This section reports surface energy, density of states near the Fermi level and work function of 12 films with (111) faces, computed with PBE in CP2K.

\begin{tabular}{lrrrrr}
\hline
crystal & crystal structure & film & surface energy (J/m²) & DOS within 0.2 eV of the Fermi level (states/eV per atom) & work function (eV) \\
\hline
Ti(111) & fcc & 4.7 Å & 1.8 & 2.1 & 4.35 \\
Pt(111) & fcc & 16.0 Å & 1.7 & 2.0 & 5.70 \\
Zr3Al(111) & Cu3Au type & 5.1 Å & 1.7 & 2.0 & 4.09 \\
TaCo3(111) & Cu3Au type & 4.2 Å & 2.8 & 1.9 & 4.71 \\
Fe3Pt(111) & Cu3Au type & 8.6 Å & 2.0 & 1.2 & 4.46 \\
La3Ga(111) & Cu3Au type & 5.7 Å & 0.7 & 1.2 & 3.01 \\
ZnPt3(111) & Cu3Au type & 4.5 Å & 1.5 & 1.1 & 5.35 \\
Ru(111) & fcc & 6.6 Å & 2.3 & 1.0 & 5.16 \\
CoSi2(111) & fluorite & 6.2 Å & 1.4 & 0.6 & 5.18 \\
PdSe2(111) & Pa-3 & 3.7 Å & 0.5 & 0.6 & 5.08 \\
W(111) & bcc & 13.8 Å & 3.6 & 0.5 & 4.22 \\
Ir2P(111) & antifluorite & 6.5 Å & 1.9 & 0.5 & 4.96 \\
\hline
\end{tabular}

- The largest work function in the table belongs to Pt(111) (5.70 eV), the smallest to La3Ga(111) (3.01 eV).
- No clear dependence of the surface energy on the work function can be read from the table.
- With almost equal work functions, 5.16 eV for Ru(111) and 5.08 eV for PdSe2(111), the two crystals differ clearly in surface energy, at 2.3 J/m² and 0.5 J/m².